### Calculated values of maximum shift of a host atom, defect formation energy and outward shift of the neighbours across copper vacancies

This table collects the calculated maximum shift of a host atom, defect formation energy and outward shift of the neighbours of 15 copper vacancies. VASP 6.6.1 serves for all calculations, which use PBE.

| crystal | crystal structure | defect | max. shift of a host atom (Å) | defect formation energy (eV) | mean outward shift of neighbours (Å) |
|---|---|---|---|---|---|
| CuPd | CsCl type | Cu vacancy, cell of 31 atoms | 0.057 | 1.39 | -0.06 |
| Al3CuPt | P-3m1 | Cu vacancy, cell of 29 atoms | 0.098 | 0.66 | -0.04 |
| GaInCu2S4 | I-4 | Cu vacancy (site 1 of 2), cell of 31 atoms | 0.079 | 0.72 | -0.04 |
| LaCuTeO | P4/nmm | Cu vacancy, cell of 31 atoms | 0.064 | -0.09 | -0.04 |
| AlCuPt2 | P4/mmm | Cu vacancy, cell of 31 atoms | 0.054 | 1.18 | -0.03 |
| Al3Cu | P4/mmm | Cu vacancy, cell of 31 atoms | 0.095 | 0.82 | -0.03 |
| CuBiSeO | P4/nmm | Cu vacancy, cell of 31 atoms | 0.068 | 0.12 | -0.02 |
| Al2Cu | CdI2 type | Cu vacancy, cell of 26 atoms | 0.074 | 0.81 | -0.01 |
| CuS | P6_3/mmc | Cu vacancy (4-fold site), cell of 35 atoms | 0.129 | 0.68 | 0.04 |
| GaCuO2 | P6_3/mmc | Cu vacancy, −1% biaxial strain in the (0001) plane, cell of 31 atoms | 0.053 | 1.03 | 0.05 |
| ScAlCu2O4 | P2/m | Cu vacancy (site 2 of 2), cell of 31 atoms | 0.153 | 0.94 | 0.06 |
| CuRhO2 | R-3m | Cu vacancy, cell of 27 atoms | 0.107 | 0.60 | 0.09 |
| CuSnO2 | Pm | Cu vacancy (site 1 of 3), cell of 23 atoms | 0.227 | 0.87 | 0.12 |
| CaCu2O3 | Pmmn | Cu vacancy, cell of 23 atoms | 0.710 | 1.11 | 0.31 |
| KCuH3 | I4/mcm | Cu vacancy, cell of 29 atoms | 1.065 | 0.60 | 0.63 |

A larger maximum shift of a host atom mostly goes with a larger outward shift of the neighbours in this set. The trend does not hold for the Cu vacancy in Al3CuPt and the Cu vacancy in GaCuO2. Although the maximum shift of a host atom of the Cu vacancy in Al3CuPt is larger (0.098 Å against 0.053 Å), its outward shift of the neighbours is smaller (-0.04 Å against 0.05 Å). The largest maximum shift of a host atom belongs to the Cu vacancy in KCuH3 (1.065 Å) and the smallest maximum shift of a host atom to the Cu vacancy in GaCuO2 (0.053 Å). All defects are neutral, and their energies refer to atoms exchanged with the pure elements.